Calculated mean nearest-neighbour distance and density of crystals of space group C2/m

Calculations with rVV10, carried out in VASP, gave the mean nearest-neighbour distance and density of 9 crystals of space group C2/m shown in the table. Unlike the other columns, the mean atomic mass was derived from the chemical formula rather than from the calculations.

| crystal | mean atomic mass (u) | mean nearest-neighbour distance (Å) | density (g/cm³) |
|---|---|---|---|
| BiS2 | 91.0 | 2.48 | 6.0 |
| B2AsN | 27.6 | 1.64 | 4.1 |
| ZrPtS4 | 69.1 | 2.49 | 5.4 |
| CoH2O2 | 18.6 | 1.20 | 3.8 |
| AsPTe3 | 97.7 | 2.84 | 5.7 |
| Ta2O5 | 63.1 | 1.94 | 7.3 |
| NiPS4 | 36.3 | 2.11 | 3.1 |
| Ga2O3 | 37.5 | 1.90 | 5.6 |
| CrPS4 | 35.2 | 2.13 | 2.9 |

On the whole, the density and the mean atomic mass rose together: crystals whose density was higher mostly also had a higher mean atomic mass. The trend was broken by B2AsN and NiPS4: although the density was higher for B2AsN (4.1 g/cm³) than for NiPS4 (3.1 g/cm³), the mean atomic mass of B2AsN was lower, at 27.6 u against 36.3 u. Because density is mean atomic mass over volume per atom, the larger volume per atom of NiPS4 (19.4 Å³, against 11.3 Å³ for B2AsN) makes it less dense than B2AsN despite its heavier atoms. CoH2O2 and CrPS4 also ran counter to the tendency, in that CoH2O2 had a higher density than CrPS4 (3.8 g/cm³ and 2.9 g/cm³, respectively) but a mean atomic mass that was lower (18.6 u compared with 35.2 u). Despite having heavier atoms, CrPS4 is less dense than CoH2O2. Its atoms occupy 20.4 Å³ each, compared with 8.1 Å³ for CoH2O2, and this accounts for the difference. With 7.3 g/cm³, Ta2O5 showed the highest density of all entries. At the other end, the density of CrPS4 was 2.9 g/cm³.